Crystals that contain barium, calculated band gap and effective electron mass

The table below lists band gap and effective electron mass for 9 crystals that contain barium, calculated with revPBE in SIESTA. Crystal structures were relaxed beforehand with PBEsol. The mean atomic mass is not a calculated result. It follows from the formula.

```
crystal    structure  band gap (eV)  electron mass (mₑ)  mean atomic mass (u)
Ba2HfPbO6     P4/mmm            0.4               0.172                    76
Ba2ZrPbO6     P4/mmm            0.4               0.193                    67
Ba2TiPbO6     P4/mmm            0.6               0.286                    63
BaAl2SnO6      I-42m            0.9               0.261                    41
Ba2TaAlO6     P4/mmm            0.9               0.414                    58
BaSrTi2O6       P4mm            1.8               0.591                    42
BaTiO3           R3m            2.3               0.949                    47
BaZrAl2O6      I-42m            3.1               2.069                    38
BaHfAl2O6      I-42m            3.5               1.681                    47
```

At the top of the effective electron mass range is BaZrAl2O6 with 2.069 mₑ. At the bottom is Ba2HfPbO6 with 0.172 mₑ. In most pairs of crystals, the one with the larger band gap also has the larger effective electron mass. Compare BaAl2SnO6 and Ba2TiPbO6: BaAl2SnO6 has the larger band gap (0.9 eV, 0.6 eV), yet its effective electron mass of 0.261 mₑ is smaller than that of Ba2TiPbO6, 0.286 mₑ. In the series Ba2TiPbO6 0.286 mₑ, Ba2ZrPbO6 0.193 mₑ, Ba2HfPbO6 0.172 mₑ, only one element changes, and effective electron mass decreases at every step. The 3 crystals that contain lead have a mean effective electron mass of 0.217 mₑ. The others average 0.994 mₑ.